For 8 films that contain carbon, the ionisation energy, electron affinity and band gap were calculated with LDA using VASP, and the results are collected in the table below. Structural relaxation was done beforehand, with r2SCAN.

| crystal | crystal structure | film | ionisation energy (eV) | electron affinity (eV) | band gap (eV) |
|---|---|---|---|---|---|
| Na5LiC6(010) | Imm2 | 12.1 Å | 4.9 | 1.634 | 3.3 |
| KCSN(010) | Pbcm | 13.1 Å | 6.2 | 2.177 | 4.0 |
| LaCO(010) | C2/m | 7.9 Å | 4.8 | 2.111 | 2.7 |
| TiSiC2(11-20) | P3m1 | 9.7 Å | 4.5 | 3.612 | 0.9 |
| Li2CN2(100) | I4/mmm | 7.3 Å | 5.2 | 1.607 | 3.6 |
| Na2PdC2(11-20) | P-3m1 | 4.5 Å | 3.5 | 2.250 | 1.3 |
| SiC(11-20) | wurtzite | 6.2 Å, H-capped | 5.4 | 2.143 | 3.3 |
| GeSiC2(100) | P-4m2 | 11.0 Å, H-capped | 4.8 | 3.001 | 1.8 |

The ionisation energy and the band gap broadly move together. A crystal with a higher ionisation energy will usually have a larger band gap, though not always. The trend does not hold everywhere. Compare TiSiC2(11-20) and Na2PdC2(11-20), with an ionisation energy of 4.5 eV and 3.5 eV respectively. Although TiSiC2(11-20) has the higher ionisation energy, its band gap of 0.9 eV is smaller than the 1.3 eV found for Na2PdC2(11-20). Averaged over the 3 crystals that contain silicon, the band gap is 2.0 eV. The remaining crystals average 3.0 eV.